The table below collects the mean nearest-neighbour distance, ionisation energy, electron affinity and surface energy of 13 films with (010) faces that contain oxygen, all of which were calculated at the PBE level with Quantum ESPRESSO 7.5.

```
crystal         crystal structure    film  mean nearest-neighbour distance (Å)  ionisation energy (eV)  electron affinity (eV)  surface energy (J/m²)
Sr2HfO4(010)                 Pbam   5.2 Å                               2.1615                    4.05                     1.7                   1.12
Na2PtO2(010)                 Immm   9.3 Å                               2.1499                    2.82                     2.8                   0.67
ZrTiPb2O6(010)               Amm2  16.1 Å                               2.0305                    5.30                     2.8                   0.61
TaAlO4(010)                  Pbcn   5.7 Å                               1.8095                    7.48                     3.0                   0.76
HfGeN2O(010)                   Cc   6.2 Å                               1.8296                    4.96                     3.2                   1.34
YNbO4(010)                   Imm2   9.9 Å                               1.9479                    6.68                     3.2                   0.72
CaTi2O5(010)                 Pmmn   5.9 Å                               1.8849                    6.69                     3.4                   0.64
MgZnO2(010)                  C2/m   6.1 Å                               2.0059                    4.96                     3.9                   1.62
ZrTiO4(010)                    Pc  10.0 Å                               1.8961                    7.16                     4.2                   1.22
Ta2O5(010)                   Pmmn  13.1 Å                               1.9332                    5.60                     4.5                   0.61
AlInO3(010)                    Cc   9.2 Å                               1.8113                    6.56                     4.5                   1.14
MgV2O6(010)                  C2/m   3.5 Å                               1.7320                    7.35                     4.9                   0.27
TiGeO4(010)                  Cmmm   9.8 Å                               1.8988                    7.44                     6.7                   0.95
```

The highest surface energy in the set belongs to MgZnO2(010) (1.62 J/m²), and the lowest to MgV2O6(010) (0.27 J/m²). Within this table, the ionisation energy and the surface energy show no clear relation to each other. A similar ionisation energy does not guarantee a similar surface energy: MgV2O6(010) and TiGeO4(010), with 7.35 eV and 7.44 eV, have surface energies of 0.27 J/m² and 0.95 J/m².